Crystals of space group Imm2 that contain phosphorus, computed bulk modulus, Young's modulus and band gap

For 11 crystals of space group Imm2 that contain phosphorus, the bulk modulus, Young's modulus and band gap were calculated with PBE using VASP. The results are collected in the following table.

| crystal | bulk modulus (GPa) | Young's modulus (GPa) | band gap (eV) |
|---|---|---|---|
| In3SbAsP | 47 | 61.5 | 0.000 |
| GaIn2As2P | 55 | 77.1 | 0.000 |
| Al5As4P | 70 | 103.5 | 1.452 |
| Ga4InP5 | 72 | 113.8 | 1.186 |
| Al2InP3 | 74 | 104.5 | 1.576 |
| AlGa2P3 | 78 | 123.3 | 1.679 |
| Al2GaP3 | 81 | 121.0 | 1.650 |
| Nb2AsP | 175 | 253.5 | 0.000 |
| NbVP2 | 181 | 271.6 | 0.000 |
| TaVP2 | 185 | 279.1 | 0.000 |
| Al2B3PN4 | 227 | 412.7 | 0.949 |

The Young's modulus and the band gap do not appear to be related in any clear way here.

With PBE, calculated band gaps usually fall short of the measured ones.